# Crystals that contain sulfur: mean nearest-neighbour distance and minimum optical phonon frequency

Here are 18 crystals that contain sulfur. The columns show mean nearest-neighbour distance and minimum optical phonon frequency. These are calculated values. The method is optB88-vdW, and the program is CP2K 2026.2.

| crystal | structure | mean nearest-neighbour distance (Å) | min. optical phonon at Γ (cm⁻¹) |
|---|---|---|---|
| Al3AsSeS2 | Cm | 2.339 | -264.49 |
| Ba3PbS4 | Pm-3m | 3.185 | -93.93 |
| HfS2 | Pa-3 | 2.560 | -91.01 |
| Cd4Te3S | Pm-3m | 3.014 | -79.42 |
| ZnGeS2 | P4mm | 2.466 | -75.48 |
| GeS2 | Pa-3 | 2.507 | -43.90 |
| GaInAu2S4 | I-4 | 2.410 | -34.79 |
| TiSnS4 | P-3m1 | 2.531 | 19.25 |
| ZrPtS4 | P3m1 | 2.500 | 24.77 |
| MoSeS | P-3m1 | 2.489 | 25.82 |
| NbSnS4 | P-3m1 | 2.558 | 32.21 |
| AlCu2BS4 | I-4 | 2.089 | 57.94 |
| K2GaInS4 | I-4 | 2.547 | 63.10 |
| HfSiS | P4/nmm | 2.608 | 88.12 |
| Li3NbS4 | P-43m | 2.372 | 96.38 |
| La2SO2 | P-3m1 | 2.561 | 102.46 |
| WTeS | P3m1 | 2.551 | 104.63 |
| SiS2 | CdI2 type | 2.330 | 229.27 |

The top value of the minimum optical phonon frequency belongs to SiS2: 229.27 cm⁻¹. The bottom value belongs to Al3AsSeS2: -264.49 cm⁻¹. There is no clear trend between the minimum optical phonon frequency and the mean nearest-neighbour distance. High and low values are mixed.

Look at the negative entries in this table. A negative frequency here stands for an imaginary one. An imaginary frequency means the structure is not stable in this form.